Crystals of three elements: maximum atomic spin moment and band gap

We start from a table of 8 crystals of three elements. The columns give the maximum atomic spin moment and band gap, which were obtained from PBEsol+U calculations run in VASP. Keep in mind that the geometries come from an earlier relaxation with r2SCAN. The mean atomic mass needs no calculation of the electronic structure. The formula is enough to give it.

| crystal | mean atomic mass (u) | max. spin moment of an atom (μB) | band gap (eV) |
|---|---|---|---|
| RbMnF3 (cubic perovskite) | 39.5 | 4.64 | 4.086 |
| Li2CuO2 (Immm) | 21.9 | 0.60 | 0.828 |
| TiCoO3 (R-3) | 31.0 | 2.73 | 2.560 |
| TiVO3 (R3c) | 29.4 | 2.38 | 0.871 |
| MnCO3 (R-3c) | 23.0 | 4.65 | 3.855 |
| NiCuO2 (R-3m) | 38.6 | 1.45 | 0.000 |
| V2WO6 (P4_2/mnm) | 42.4 | 1.85 | 0.000 |
| LaVO3 (R-3c) | 47.6 | 1.86 | 0.000 |

Now compare band gap with maximum atomic spin moment. On the whole, the crystals with a larger band gap are also the ones whose maximum atomic spin moment is larger. An exception appears with Li2CuO2 and V2WO6. Although Li2CuO2 has the larger band gap (0.828 eV against 0.000 eV), its maximum atomic spin moment of 0.60 μB is smaller than the 1.85 μB of V2WO6.